Point defects in crystals that contain tungsten compared by maximum shift of a host atom, defect formation energy and outward shift of the neighbours

Below are 8 point defects in crystals that contain tungsten. The maximum shift of a host atom, defect formation energy and outward shift of the neighbours shown for them are LDA results from SIESTA 5.4.2.

| crystal | crystal structure | defect | max. shift of a host atom (Å) | defect formation energy (eV) | mean outward shift of neighbours (Å) |
|---|---|---|---|---|---|
| Ir2RuWO8 | Cmm2 | O vacancy (site 2 of 4), cell of 23 atoms | 0.223 | 4.31 | -0.15 |
| WMoSe4 | P-6m2 | Mo vacancy, cell of 23 atoms | 0.066 | 5.16 | -0.07 |
| WSeS | Pm | S vacancy (site 2 of 4), cell of 23 atoms | 0.093 | 3.86 | -0.06 |
| WS2 | P6_3/mmc | S vacancy, cell of 23 atoms | 0.051 | 3.71 | -0.04 |
| TiWSeS3 | P3m1 | Ti vacancy, cell of 23 atoms | 0.999 | 4.67 | -0.01 |
| TaWS4 | – | W vacancy, sheet, cell of 35 atoms | 0.188 | 6.10 | 0.01 |
| WMoSe2S2 | P-6m2 | Mo vacancy, cell of 23 atoms | 0.045 | 7.01 | 0.02 |
| WMoO4 | P-6m2 | Mo vacancy, cell of 23 atoms | 0.131 | 7.01 | 0.09 |

The Mo vacancy in WMoO4 has the largest outward shift of the neighbours here, 0.09 Å. The O vacancy in Ir2RuWO8 has the smallest, -0.15 Å. Put the outward shift of the neighbours next to the defect formation energy. Where the outward shift of the neighbours is larger, the defect formation energy is mostly higher as well. Compare the S vacancy in WS2 with the O vacancy in Ir2RuWO8. The outward shift of the neighbours is -0.04 Å for the S vacancy in WS2 and -0.15 Å for the O vacancy in Ir2RuWO8. The defect formation energy is 3.71 eV for the S vacancy in WS2 and 4.31 eV for the O vacancy in Ir2RuWO8. So here the trend breaks, since the defect formation energy of the S vacancy in WS2 is lower. Group the crystals. The 3 that contain molybdenum have a mean outward shift of the neighbours of 0.01 Å. The remaining ones have a mean of -0.05 Å.

We treat the defects as neutral. Each energy assumes the atoms come from or go to the pure elements.